### Density, density of states near the Fermi level and volume per atom of crystals of two elements

Below are 12 crystals of two elements. Their density, density of states near the Fermi level and volume per atom come from calculations with MS2 in VASP. The mean atomic mass is fixed by the formula. The calculations do not change it.

```
crystal,structure,density (g/cm³),DOS within 0.2 eV of the Fermi level (states/eV per atom),volume per atom (Å³),mean atomic mass (u)
YZn,CsCl type,5.7,1.043,22.283,77.14
NbC,Pm-3m,6.2,0.976,14.049,52.46
Zr2Fe,I4/mcm,7.2,0.811,18.370,79.43
MoAs,I4_1md,8.9,0.644,15.931,85.44
AuSn2,fluorite,9.8,0.509,24.539,144.80
Al2Rh,antifluorite,5.3,0.476,16.488,52.29
NbO,Pm-3m,7.1,0.366,12.713,54.45
HfN,zinc blende,11.1,0.314,14.414,96.25
Pt3Sn,Cu3Au type,18.4,0.301,15.901,175.99
CuAg,P4/mmm,10.1,0.285,14.032,85.71
ZrN,NiAs type,7.3,0.268,11.974,52.62
YH2,fluorite,4.3,0.219,11.626,30.31
```

The volume per atom and the density of states near the Fermi level tend to rise together. A crystal with a larger volume per atom usually has a higher density of states near the Fermi level too. Al2Rh does not fit the trend when compared with NbC. It has the larger volume per atom of the two (16.488 Å³ and 14.049 Å³). However, its density of states near the Fermi level is lower (0.476 states/eV per atom and 0.976 states/eV per atom). YZn has the highest density of states near the Fermi level in the table, at 1.043 states/eV per atom. YH2 has the lowest density of states near the Fermi level, at 0.219 states/eV per atom. A similar volume per atom does not mean a similar density of states near the Fermi level. MoAs and Pt3Sn have 15.931 Å³ and 15.901 Å³ for volume per atom. For density of states near the Fermi level they have 0.644 states/eV per atom and 0.301 states/eV per atom.